# Calculated band gaps of crystals that contain lanthanum

Using Quantum ESPRESSO and r2SCAN, we obtained the band gaps of 7 crystals that contain lanthanum, listed in the table that follows. We used structures that had previously been relaxed with LDA. The mean atomic mass is not produced by the calculations but is fixed by the formula.

| crystal | mean atomic mass (u) | band gap (eV) |
|---|---|---|
| LaScAl2O6 (R32) | 33 | 4.469 |
| LaAlO3 (cubic perovskite) | 43 | 3.942 |
| LiLaTi2O6 (Pmm2) | 34 | 2.622 |
| NaLaTi2O6 (P4/mmm) | 35 | 2.574 |
| LaYCo2O6 (R32) | 44 | 0.441 |
| La2ScTiO6 (P4/mmm) | 47 | 0.000 |
| La2TiRuO6 (P4/mmm) | 52 | 0.000 |

Averaged over the 4 crystals that contain titanium, the band gap is 1.299 eV. For the remaining crystals it is 2.951 eV. As a rule, though not a strict one, the band gap decreases as the mean atomic mass increases. One departure concerns LaAlO3 and LiLaTi2O6. With 43 u, LaAlO3 has a higher mean atomic mass than LiLaTi2O6 with 34 u, but its band gap is larger: 3.942 eV compared with 2.622 eV.